## Crystals of space group P-6m2 that contain oxygen: calculated density and volume per atom

Below, 10 crystals of space group P-6m2 that contain oxygen are listed together with their density and volume per atom, which were obtained from PBE calculations in VASP 6.6.1. The values of mean atomic mass were obtained from the formula, not from the calculations.

| crystal | density (g/cm³) | mean atomic mass (u) | volume per atom (Å³) |
|---|---|---|---|
| Sr3Al2O | 2.19 | 55 | 42.03 |
| Sb2Te4O | 6.06 | 110 | 30.15 |
| Sb2Te2O3 | 5.20 | 78 | 24.95 |
| CuSnO | 5.48 | 66 | 20.04 |
| Ho2O | 9.60 | 115 | 19.94 |
| LaSiO | 5.60 | 61 | 18.09 |
| ZnInO | 6.10 | 65 | 17.79 |
| CdSnO2 | 6.41 | 66 | 17.04 |
| Al2PO | 3.04 | 25 | 13.79 |
| Zn2BeO3 | 4.54 | 31 | 11.46 |

A tendency is seen for the mean atomic mass to rise with the density: a higher density mostly goes with a higher mean atomic mass. Against the trend, a higher density is found for ZnInO than for Sb2Te2O3 (6.10 g/cm³ and 5.20 g/cm³), whereas the mean atomic mass of ZnInO is lower: 65 u, compared with 78 u. Although the atoms of Sb2Te2O3 are heavier on average, its density is lower than that of ZnInO. The reason is that more room is taken up per atom in Sb2Te2O3, 24.95 Å³ compared with 17.79 Å³, and density is given by the mean atomic mass over the volume per atom. Although Sb2Te4O and ZnInO have almost equal densities (6.06 g/cm³ and 6.10 g/cm³), their mean atomic masses are clearly different, at 110 u and 65 u. For Ho2O a density of 9.60 g/cm³ was obtained, the highest in the set, and for Sr3Al2O one of 2.19 g/cm³, the lowest.